**Calculated bulk modulus, refractive index, linear thermal expansion coefficient at 300 K and volume per atom of crystals that contain chlorine**

In what follows, 11 crystals that contain chlorine are compared by their bulk modulus, refractive index, linear thermal expansion coefficient at 300 K and volume per atom, all calculated with PBEsol in VASP.

```json
[
  {"crystal": "CsRb3Cl4 (Pm-3m)", "bulk modulus (GPa)": 16, "long-wavelength refractive index": 1.556, "linear thermal expansion at 300 K (×10⁻⁶/K)": 37.6, "volume per atom (Å³)": 36.795},
  {"crystal": "BaSrCl4 (P4/mmm)", "bulk modulus (GPa)": 36, "long-wavelength refractive index": 1.739, "linear thermal expansion at 300 K (×10⁻⁶/K)": 22.7, "volume per atom (Å³)": 29.778},
  {"crystal": "BaCl2 (Pnma)", "bulk modulus (GPa)": 33, "long-wavelength refractive index": 1.842, "linear thermal expansion at 300 K (×10⁻⁶/K)": 26.7, "volume per atom (Å³)": 28.215},
  {"crystal": "PbCl2 (Pnma)", "bulk modulus (GPa)": 29, "long-wavelength refractive index": 2.283, "linear thermal expansion at 300 K (×10⁻⁶/K)": 26.1, "volume per atom (Å³)": 25.547},
  {"crystal": "Na4Br3Cl (Pm-3m)", "bulk modulus (GPa)": 23, "long-wavelength refractive index": 1.687, "linear thermal expansion at 300 K (×10⁻⁶/K)": 40.8, "volume per atom (Å³)": 24.943},
  {"crystal": "CaCl2 (fluorite)", "bulk modulus (GPa)": 44, "long-wavelength refractive index": 1.795, "linear thermal expansion at 300 K (×10⁻⁶/K)": 25.9, "volume per atom (Å³)": 24.293},
  {"crystal": "Ba2CuClO2 (R-3m)", "bulk modulus (GPa)": 48, "long-wavelength refractive index": 1.947, "linear thermal expansion at 300 K (×10⁻⁶/K)": 11.8, "volume per atom (Å³)": 24.235},
  {"crystal": "Na4BrCl3 (Pm-3m)", "bulk modulus (GPa)": 25, "long-wavelength refractive index": 1.631, "linear thermal expansion at 300 K (×10⁻⁶/K)": 38.5, "volume per atom (Å³)": 22.941},
  {"crystal": "AgCl (rock salt)", "bulk modulus (GPa)": 57, "long-wavelength refractive index": 2.339, "linear thermal expansion at 300 K (×10⁻⁶/K)": 27.2, "volume per atom (Å³)": 20.176},
  {"crystal": "Sr4H4BrCl3 (I4mm)", "bulk modulus (GPa)": 42, "long-wavelength refractive index": 1.952, "linear thermal expansion at 300 K (×10⁻⁶/K)": 20.6, "volume per atom (Å³)": 19.393},
  {"crystal": "Li4BrCl3 (Pm-3m)", "bulk modulus (GPa)": 33, "long-wavelength refractive index": 1.787, "linear thermal expansion at 300 K (×10⁻⁶/K)": 45.9, "volume per atom (Å³)": 17.169}
]
```

Where the bulk modulus is higher, the refractive index is usually higher too. One exception is CaCl2: its bulk modulus is higher than that of PbCl2 (44 GPa against 29 GPa), yet its refractive index, 1.795, is lower than that of PbCl2, 2.283. With 57 GPa, AgCl has the highest bulk modulus in the table, and CsRb3Cl4 has the lowest, at 16 GPa.